The table lists 13 crystals of space group R3m together with their maximum zone-centre phonon frequency without LO shift, elastic constant C12 and estimated Vickers hardness, calculated with PET-MAD-S 1.6+D3(BJ) in UPET. Mean atomic masses are included for reference. They are fixed by the formula and are not calculated quantities.

| crystal | max. phonon at Γ, no LO shift (cm⁻¹) | mean atomic mass (u) | C12 (GPa) | estimated Vickers hardness (GPa) |
|---|---|---|---|---|
| AlIn4Sb5 | 312.6 | 109.5 | 31.1 | 3 |
| In2SbP | 322.8 | 95.6 | 36.8 | 4 |
| AlIn4As5 | 369.1 | 86.1 | 43.2 | 4 |
| AlGa3In3As7 | 374.0 | 78.9 | 39.5 | 5 |
| Ga5SbAs2P2 | 377.4 | 68.2 | 39.0 | 6 |
| Ga5Sb2P3 | 382.5 | 68.5 | 38.0 | 6 |
| Al5SbAs3P | 433.1 | 51.2 | 42.4 | 6 |
| AlGa3In3P7 | 455.6 | 57.0 | 47.2 | 6 |
| In6BAs7 | 621.9 | 87.4 | 47.2 | 4 |
| GaIn4N5 | 674.5 | 59.9 | 105.4 | 9 |
| B7Sb4P3 | 790.3 | 46.8 | 66.6 | 16 |
| AlGa4N5 | 793.8 | 37.6 | 119.0 | 17 |
| Al4GaN5 | 857.0 | 24.8 | 109.1 | 19 |

Of all crystals listed, AlGa4N5 has the highest elastic constant C12 (119.0 GPa) and AlIn4Sb5 the lowest (31.1 GPa). The maximum zone-centre phonon frequency without LO shift and the elastic constant C12 tend to rise together across the table.

A counterexample is provided by Ga5Sb2P3 and AlIn4As5. The maximum zone-centre phonon frequency without LO shift is 382.5 cm⁻¹ for Ga5Sb2P3 and 369.1 cm⁻¹ for AlIn4As5, so that of Ga5Sb2P3 is higher. The elastic constant C12 is 38.0 GPa for Ga5Sb2P3 and 43.2 GPa for AlIn4As5, so that of Ga5Sb2P3 is lower. Of the crystals listed, 3 contain nitrogen. Their mean elastic constant C12 is 111.2 GPa, while that of the others is 43.1 GPa.

Whether each of these crystals can be synthesized is not decided by such calculations, and some are known only as computed structures.